For 7 crystals of three elements, the shear modulus, mean nearest-neighbour distance, band gap and elastic constant C33 were calculated at the PBE level using GPAW. The results are collected in the following table.

```
crystal   structure  shear modulus (GPa)  mean nearest-neighbour distance (Å)  band gap (eV)  C33 (GPa)
NaSnSb       P6_3mc                   12                                 3.05          0.000      23.55
Li3GaIn         R3m                   26                                 2.76          0.000      83.12
SrMg2P2       P-3m1                   41                                 2.72          1.481      99.57
CaGa2Se4        I-4                   10                                 2.52          2.221      16.47
LiGaS2        I-42d                   22                                 2.35          2.844      63.46
ScInN2          R3m                   47                                 2.12          1.232     220.80
CaReH9     P6_3/mmc                   13                                 1.77          3.242      98.46
```

The highest elastic constant C33 in the table belongs to ScInN2, with 220.80 GPa. The lowest belongs to CaGa2Se4, with 16.47 GPa. As a rule, though not without exception, a crystal with a higher elastic constant C33 also has a higher shear modulus. Compare CaReH9 and Li3GaIn: the elastic constant C33 is 98.46 GPa for CaReH9 and 83.12 GPa for Li3GaIn, so CaReH9 has the higher elastic constant C33. Its shear modulus, however, is lower: 13 GPa against 26 GPa. SrMg2P2 and CaReH9 have nearly the same elastic constant C33, 99.57 GPa and 98.46 GPa, but clearly different shear moduli: 41 GPa and 13 GPa.